Crystals of four elements: band gaps

This entry gives band gaps for 13 crystals of four elements. The values come from HSE06@PBE calculations in GPAW. Geometries were not relaxed here. They were taken from a relaxation with PBE. The column for mean atomic mass is not computed. It is taken from the chemical formula. These calculations do not show whether all of these crystals can be made. Some exist only on paper.

```
crystal,structure,band gap (eV),mean atomic mass (u)
Cs4InTl3I8,P-3m1,3.2,142.18
Al2Ga3AsP4,Imm2,2.1,46.20
AlGaBP3,Pm,1.6,33.41
Pb2ClOF,Cmme,3.6,96.97
MgCdSn2O6,Pmc2_1,2.8,47.01
Zr2HfGeO8,P1,5.8,46.80
NbGeAsO6,P312,2.2,37.38
Hg2Pb2Te3Se,Cm,1.2,159.67
Mg2SiSnO6,R3,5.1,29.14
SrCaSn2O6,Fm-3m,2.9,46.11
Al3Ga3Sb2As4,Cm,1.1,69.44
HfCd2SnO6,I4/m,2.5,61.80
NaLaHf2O6,I-42m,6.0,61.49
```

NaLaHf2O6 has the largest band gap in the table, 6.0 eV. Al3Ga3Sb2As4 has the smallest band gap, 1.1 eV. No clear trend connects band gap with mean atomic mass for these crystals.